## Calculated density of states near the Fermi level and change in volume per atom of point defects in crystals that contain nitrogen

The following table gives density of states near the Fermi level and change in volume per atom for 19 point defects in crystals that contain nitrogen. These are calculated values, obtained with VASP 6.6.1 at the r2SCAN level.

| crystal | crystal structure | defect | DOS within 0.4 eV of the Fermi level (states/eV per atom) | change in volume (%) |
|---|---|---|---|---|
| TiTa2Nb3N6 | P3m1 | 16.7% Cl | 0.35 | 18.9 |
| Ta3Nb2N5 | Amm2 | 20% S | 0.22 | 8.9 |
| HfTi3N2 | Amm2 | As-doped, cell of 24 atoms | 0.48 | 6.2 |
| Ta3CN2 | Amm2 | 16.7% Bi | 0.33 | 5.5 |
| Ti2AlN | P6_3/mmc | Se-doped, cell of 32 atoms | 0.45 | 4.5 |
| Zr2N | P4_2/mnm | S-doped, cell of 24 atoms | 0.44 | 3.5 |
| ZrTi2N3 | P-3m1 | Bi-doped, cell of 24 atoms | 0.37 | 3.3 |
| Zr2InN | P6_3/mmc | 12.5% P | 0.40 | 2.9 |
| AlGa2PN2 | P3m1 | 25% Ge | 0.10 | 2.5 |
| NbCrN | P4/nmm | Sb-doped, cell of 24 atoms | 0.43 | 2.2 |
| TiMoN2 | P-6m2 | 12.5% Sn | 0.46 | 2.0 |
| Nb3MoN4 | Pmm2 | 8.33% Sb | 0.27 | 1.8 |
| Ti3NbN4 | Cmmm | 25% C | 0.35 | 1.6 |
| Ti3CrN4 | P4/mmm | B-doped, cell of 32 atoms | 0.35 | 1.1 |
| Ta4CN2 | I4/mmm | 10% O | 0.39 | 0.2 |
| TaNbCN | Pmm2 | 25% O | 0.43 | 0.1 |
| TiNbCN | P-6m2 | 16.7% Mn | 0.45 | -0.1 |
| Zr3HfN4 | Pm-3m | Nb-doped, cell of 32 atoms | 0.29 | -0.3 |
| ZrTiCN | P4mm | 12.5% V | 0.28 | -2.3 |

The highest density of states near the Fermi level belongs to As-doped HfTi3N2 (0.48 states/eV per atom) and the lowest to AlGa2PN2 with 25% Ge (0.10 states/eV per atom). In this table there is no clear relationship between change in volume per atom and density of states near the Fermi level.